Below are PBEsol values of electron affinity, mean nearest-neighbour distance and minimum direct gap for 9 films that contain oxygen, all calculated with Quantum ESPRESSO 7.5.

| crystal | crystal structure | film | electron affinity (eV) | mean nearest-neighbour distance (Å) | minimum direct gap (eV) |
|---|---|---|---|---|---|
| LiGaPb2O6(10-10) | P-31m | 9.3 Å | 5.803 | 1.9346 | 0.8 |
| MgZnO2(10-10) | R-3m | 3.5 Å | 4.005 | 1.9792 | 1.5 |
| AlAgO2(11-20) | P6_3/mmc | 4.3 Å | 3.747 | 1.8663 | 1.5 |
| TiO2(101) | P4_2/mnm | 9.9 Å | 4.614 | 1.8378 | 2.1 |
| Li2CdSiO4(100) | C2/m | 4.8 Å | 1.088 | 1.8741 | 2.2 |
| YVO4(001) | I4_1/a | 11.1 Å | 4.507 | 1.8088 | 2.8 |
| ZnBeO2(110) | I-42d | 9.0 Å | 3.643 | 1.6857 | 2.9 |
| Al2O3(110) | C2/m | 5.7 Å | 3.403 | 1.7901 | 4.1 |
| CaWO4(101) | I4_1/a | 9.5 Å | 1.902 | 1.8817 | 4.2 |

A larger electron affinity mostly goes with a smaller minimum direct gap, though not in every case. Compared with AlAgO2(11-20), YVO4(001) has a larger electron affinity (4.507 eV versus 3.747 eV) and yet a larger minimum direct gap (2.8 eV versus 1.5 eV). Of all entries, LiGaPb2O6(10-10) has the largest electron affinity, at 5.803 eV, and Li2CdSiO4(100) the smallest electron affinity, at 1.088 eV.